## Computed mean nearest-neighbour distance and electron affinity across films that contain arsenic

For 14 films that contain arsenic, the mean nearest-neighbour distance and electron affinity were calculated in CP2K 2026.2 at the LDA level and are listed below.

```json
[
  {"crystal": "RbAsC2N2(100)", "crystal structure": "–", "film": "9 Å, As at the surface", "mean nearest-neighbour distance (Å)": 1.569, "electron affinity (eV)": 2.358},
  {"crystal": "AlGaSbAs(11-20)", "crystal structure": "P3m1", "film": "8.3 Å", "mean nearest-neighbour distance (Å)": 2.460, "electron affinity (eV)": 4.100},
  {"crystal": "InAs(110)", "crystal structure": "zinc blende", "film": "8.6 Å", "mean nearest-neighbour distance (Å)": 2.603, "electron affinity (eV)": 4.149},
  {"crystal": "GaIn2As3(010)", "crystal structure": "Imm2", "film": "12.6 Å", "mean nearest-neighbour distance (Å)": 2.504, "electron affinity (eV)": 4.364},
  {"crystal": "CdGeAs2(110)", "crystal structure": "I-42d", "film": "12.6 Å", "mean nearest-neighbour distance (Å)": 2.448, "electron affinity (eV)": 4.419},
  {"crystal": "Ga2BSb2As(100)", "crystal structure": "Imm2", "film": "7.9 Å", "mean nearest-neighbour distance (Å)": 2.251, "electron affinity (eV)": 4.482},
  {"crystal": "Zn2Ge2As3P(110)", "crystal structure": "–", "film": "8 Å, P at the surface", "mean nearest-neighbour distance (Å)": 2.340, "electron affinity (eV)": 4.681},
  {"crystal": "Al3InBAs5(11-20)", "crystal structure": "R3m", "film": "5.9 Å", "mean nearest-neighbour distance (Å)": 2.305, "electron affinity (eV)": 4.686},
  {"crystal": "NaAsF6(001)", "crystal structure": "–", "film": "8 Å, F at the surface", "mean nearest-neighbour distance (Å)": 1.797, "electron affinity (eV)": 4.689},
  {"crystal": "ScAsO4(110)", "crystal structure": "I4_1/amd", "film": "7.1 Å", "mean nearest-neighbour distance (Å)": 1.764, "electron affinity (eV)": 4.725},
  {"crystal": "In3SbAsP(100)", "crystal structure": "Imm2", "film": "6.5 Å", "mean nearest-neighbour distance (Å)": 2.611, "electron affinity (eV)": 4.764},
  {"crystal": "BAs(110)", "crystal structure": "zinc blende", "film": "22.0 Å", "mean nearest-neighbour distance (Å)": 2.034, "electron affinity (eV)": 4.923},
  {"crystal": "Al3AsP2(100)", "crystal structure": "Pmn2_1", "film": "5.9 Å", "mean nearest-neighbour distance (Å)": 2.342, "electron affinity (eV)": 5.279},
  {"crystal": "B3AsN2(100)", "crystal structure": "Imm2", "film": "4.3 Å", "mean nearest-neighbour distance (Å)": 1.592, "electron affinity (eV)": 5.713}
]
```

There is no evident trend linking electron affinity to mean nearest-neighbour distance in the data below. Electron affinity ranges from 2.358 eV for RbAsC2N2(100) up to 5.713 eV for B3AsN2(100).